Computed mean nearest-neighbour distance, Debye temperature and density of states near the Fermi level for elemental crystals

Below are calculated values for 11 elemental crystals. The table gives the mean nearest-neighbour distance, Debye temperature and density of states near the Fermi level, computed with PBE+rVV10L in VASP.

| crystal | mean nearest-neighbour distance (Å) | elastic Debye temperature (K) | DOS within 0.2 eV of the Fermi level (states/eV per atom) |
|---|---|---|---|
| Ni (fcc) | 2.48 | 493.5 | 1.67 |
| Pt (fcc) | 2.80 | 226.6 | 1.84 |
| As (Pm-3m) | 2.72 | 307.3 | 0.44 |
| Ru (fcc) | 2.69 | 552.3 | 1.09 |
| Ge (Pm-3m) | 2.71 | 244.2 | 0.48 |
| Au (fcc) | 2.92 | 138.9 | 0.29 |
| Co (fcc) | 2.48 | 515.4 | 1.17 |
| Fe (fcc) | 2.45 | 613.6 | 1.47 |
| Cu (fcc) | 2.56 | 358.8 | 0.30 |
| Rh (fcc) | 2.70 | 498.0 | 1.33 |
| Ag (fcc) | 2.91 | 224.1 | 0.27 |

At the top of the range in Debye temperature is Fe, with 613.6 K. At the bottom is Au, with 138.9 K. As a tendency, the mean nearest-neighbour distance is smaller in crystals whose Debye temperature is higher. Ru and Ni break the tendency. With 552.3 K, Ru has a higher Debye temperature than Ni, which has 493.5 K. Yet the mean nearest-neighbour distance of Ru, 2.69 Å, is larger than that of Ni, 2.48 Å. Likewise, Rh and Cu run against the tendency. For Rh, the Debye temperature is 498.0 K and the mean nearest-neighbour distance is 2.70 Å. For Cu, the values are 358.8 K and 2.56 Å. So Rh has the higher Debye temperature but the larger mean nearest-neighbour distance.